## Calculated mean nearest-neighbour distance and density of states near the Fermi level for crystals that contain palladium

Below you'll find mean nearest-neighbour distance and density of states near the Fermi level for 9 crystals that contain palladium. These are calculated values. I used VASP with SCAN+rVV10. The mean atomic mass only depends on the formula. It isn't one of the calculated values.

| crystal | structure | mean nearest-neighbour distance (Å) | mean atomic mass (u) | DOS within 0.2 eV of the Fermi level (states/eV per atom) |
|---|---|---|---|---|
| FeNiPd2 | P2/m | 2.60 | 81.8 | 0.6 |
| GaPd5P | P4/mmm | 2.50 | 90.4 | 0.1 |
| Pd2Si | P-62m | 2.44 | 80.3 | 0.2 |
| TiPdSi | P-62m | 2.49 | 60.8 | 0.5 |
| PdPt2 | I4/mmm | 2.74 | 165.5 | 1.7 |
| NiAuPdSn | P3m1 | 2.51 | 120.2 | 0.5 |
| AgPd2Sn | P4/mmm | 2.79 | 109.9 | 0.6 |
| PdRh2 | Immm | 2.67 | 104.1 | 1.6 |
| AuPd2Sn | P4/mmm | 2.80 | 132.1 | 0.6 |

The largest mean nearest-neighbour distance in the table belongs to AuPd2Sn (2.80 Å). The smallest belongs to Pd2Si (2.44 Å). Crystals with a higher mean atomic mass mostly have a larger mean nearest-neighbour distance as well. It's a tendency, not a rule. Compare NiAuPdSn with PdRh2. NiAuPdSn has a higher mean atomic mass (120.2 u against 104.1 u). Its mean nearest-neighbour distance, though, is smaller: 2.51 Å against 2.67 Å.